# Mean nearest-neighbour distance and band gap calculated for films that contain barium

A table of 13 films that contain barium is given below, with the mean nearest-neighbour distance and band gap of each. These quantities were computed with HSE06, and the unnamed code was used for the calculations.

| crystal | crystal structure | film | mean nearest-neighbour distance (Å) | band gap (eV) |
|---|---|---|---|---|
| BaMgF4(010) | Cmc2_1 | 7.3 Å | 2.075 | 8.6 |
| Ba2Sn3O8(110) | C2/m | 11.4 Å | 2.108 | 3.6 |
| Ba2MgAs2(100) | Cmc2_1 | 6.8 Å | 2.850 | 0.6 |
| BaMg2As2(11-20) | P-3m1 | 6.7 Å | 2.760 | 1.3 |
| Ba2CuP2O8(001) | C2/m | 19.8 Å | 1.733 | 3.6 |
| Ba2ZnAsN(010) | P2_1/m | 4.1 Å | 2.182 | 1.3 |
| Ba4P2O(110) | Cmce | 16.2 Å | 2.810 | 1.5 |
| Ba3Lu2O6(101) | I4/mmm | 8.4 Å | 2.245 | 3.8 |
| Ba2ZrO4(100) | I4/mmm | 6.3 Å | 2.228 | 3.3 |
| Ba3MoO6(010) | C2/m | 6.0 Å | 2.099 | 3.6 |
| Ba2Cu2O3(100) | C2/m | 12.9 Å | 1.984 | 3.2 |
| BaAgSeF(100) | P4/nmm | 8.6 Å | 2.590 | 2.0 |
| BaNiF6(11-20) | R-3m | 11.0 Å | 1.894 | 3.9 |

The mean nearest-neighbour distance ranges from 1.733 Å for Ba2CuP2O8(001) to 2.850 Å for Ba2MgAs2(100). When the crystals are compared in pairs, the one with the larger band gap usually has the smaller mean nearest-neighbour distance. Not all crystals follow the trend, as Ba3Lu2O6(101) and Ba2Cu2O3(100) show. The band gap is larger for Ba3Lu2O6(101) (3.8 eV versus 3.2 eV), but the mean nearest-neighbour distance of Ba3Lu2O6(101), 2.245 Å, is larger than that of Ba2Cu2O3(100), 1.984 Å. A further exception is found for BaMgF4(010) and Ba2CuP2O8(001). The larger band gap is held by BaMgF4(010) (8.6 eV against 3.6 eV), yet its mean nearest-neighbour distance is larger: 2.075 Å compared with 1.733 Å for Ba2CuP2O8(001).